## Films that contain cadmium: band gap and electron affinity

For 7 films that contain cadmium we computed the band gap and electron affinity at the r2SCAN+rVV10 level in VASP. The results are given in the following table. For the structures, we relied on a prior relaxation with r2SCAN.

| crystal | crystal structure | film | band gap (eV) | electron affinity (eV) |
|---|---|---|---|---|
| CdO(11-20) | wurtzite | 7.3 Å | 0.960 | 5.09 |
| Cd2HgTe2S(010) | Imm2 | 8.9 Å | 1.006 | 4.52 |
| CdSe(110) | zinc blende | 10.8 Å | 1.603 | 4.35 |
| Cd5TeSe2S2(100) | I-4m2 | 8.6 Å | 1.496 | 4.17 |
| CdTe(10-10) | wurtzite | 15.8 Å | 1.520 | 4.03 |
| Cd2TeSe(100) | Pmn2_1 | 6.7 Å | 1.841 | 3.86 |
| MgCd2C3N6(010) | C2/m | 15.5 Å | 2.568 | 2.51 |

- There is a tendency for a larger band gap to come with a smaller electron affinity, with some exceptions.
- One exception is CdSe(110) compared with Cd5TeSe2S2(100): CdSe(110) has the larger band gap of the two (1.603 eV against 1.496 eV), yet its electron affinity is larger (4.35 eV against 4.17 eV).
- The largest electron affinity in the table belongs to CdO(11-20) (5.09 eV), and the smallest to MgCd2C3N6(010) (2.51 eV).